### Calculated Young's modulus, band gap and Poisson's ratio for crystals with the spinel structure that contain oxygen

This log entry collects the Young's modulus, band gap and Poisson's ratio of 10 crystals with the spinel structure that contain oxygen, calculated at the PBEsol level in the unnamed plane-wave code.

```
crystal  Young's modulus (GPa)  band gap (eV)  Poisson's ratio
Mg2TiO4                    211            4.5             0.28
ZnAl2O4                    266            4.0             0.28
Sc2ZnO4                    199            3.0             0.29
ZnGa2O4                    215            2.5             0.31
ZnIn2O4                    159            1.3             0.32
MgCr2O4                    193            0.8             0.33
MgV2O4                     137            0.0             0.37
Ni2CuO4                    126            0.0             0.40
MgTi2O4                    155            0.0             0.36
TiFe2O4                    144            0.0             0.38
```

Sorting by Poisson's ratio roughly reverses the order by band gap, with a higher Poisson's ratio usually meaning a smaller band gap. Each step down the group increases the Poisson's ratio, as the series ZnAl2O4 0.28, ZnGa2O4 0.31, ZnIn2O4 0.32 shows. The 4 crystals that contain zinc have a mean Poisson's ratio of 0.30, against 0.35 for the rest.